# Calculated product of resistivity and mean free path and mean nearest-neighbour distance of crystals that contain cobalt

For 9 crystals that contain cobalt, the table gives the product of resistivity and mean free path and mean nearest-neighbour distance as obtained from PBEsol calculations carried out with VASP.

```
crystal    structure  resistivity × mean free path (×10⁻¹⁶ Ω m²)  mean nearest-neighbour distance (Å)
CoWSi2Ge2     P4/mmm                                      17.122                               2.5062
Al3CoNi2       P-3m1                                       7.946                               2.4519
CoRu2          P-62m                                       7.838                               2.5530
ZrV2Co2       I4/mmm                                      27.582                               2.4006
TiCoCuAg        P4mm                                      11.359                               2.5165
HfCo       CsCl type                                       6.275                               2.6883
TaAlCoRu        P4mm                                      13.424                               2.5870
AlCo2Si2       P-3m1                                      14.005                               2.2717
CoOs5            R32                                       7.143                               2.6342
```

Of the crystals listed, ZrV2Co2 has the largest product of resistivity and mean free path, 27.582 ×10⁻¹⁶ Ω m², and HfCo the smallest, 6.275 ×10⁻¹⁶ Ω m². Crystals with a larger mean nearest-neighbour distance tend to have a smaller product of resistivity and mean free path, although the trend is not without exceptions. TaAlCoRu and Al3CoNi2 show that the rule can fail. The mean nearest-neighbour distance is larger for TaAlCoRu (2.5870 Å) than for Al3CoNi2 (2.4519 Å), whereas the product of resistivity and mean free path is larger for TaAlCoRu (13.424 ×10⁻¹⁶ Ω m²) than for Al3CoNi2 (7.946 ×10⁻¹⁶ Ω m²).